This table collects calculated values of maximum atomic spin moment and density of states near the Fermi level for 9 crystals that contain manganese. The calculations used RPBE as implemented in VASP 6.6.1. Before these calculations, the structures were relaxed with PBE. The mean atomic mass is not a result of the calculations. It follows directly from the formula.

| crystal | mean atomic mass (u) | max. spin moment of an atom (μB) | DOS within 0.2 eV of the Fermi level (states/eV per atom) |
|---|---|---|---|
| MnFeCo3Pd3 (P4mm) | 75.86 | 3.74 | 0.939 |
| MnFeCo2Ni4 (P-4m2) | 57.93 | 3.25 | 0.905 |
| MnCrTl2Cl6 (P4/mmm) | 72.84 | 4.45 | 0.092 |
| MnAlAu2 (Heusler) | 118.97 | 3.80 | 0.407 |
| Cs2MnAuCl6 (P-3m1) | 73.04 | 4.17 | 0.508 |
| MnPdAs (P-62m) | 78.76 | 3.82 | 0.411 |
| Mn4PdPt (R-3m) | 86.88 | 3.94 | 0.802 |
| MnPt3 (Cu3Au type) | 160.04 | 3.82 | 0.801 |
| Mn2Fe2Ni5Pt (P4mm) | 71.01 | 3.47 | 0.981 |

The maximum atomic spin moment is largest for MnCrTl2Cl6 (4.45 μB). It is smallest for MnFeCo2Ni4 (3.25 μB). On the whole, the crystals with the larger maximum atomic spin moment are those with the lower density of states near the Fermi level. The tendency does not hold for Mn4PdPt and MnAlAu2. Although the maximum atomic spin moment is larger for Mn4PdPt, at 3.94 μB compared with 3.80 μB, its density of states near the Fermi level of 0.802 states/eV per atom is higher than the 0.407 states/eV per atom of MnAlAu2. Of the crystals in the table, 3 contain iron. Their maximum atomic spin moment averages 3.49 μB, against 4.00 μB for the others.

Whether each of these crystals can actually be made is not settled by such calculations. Some are known only on paper.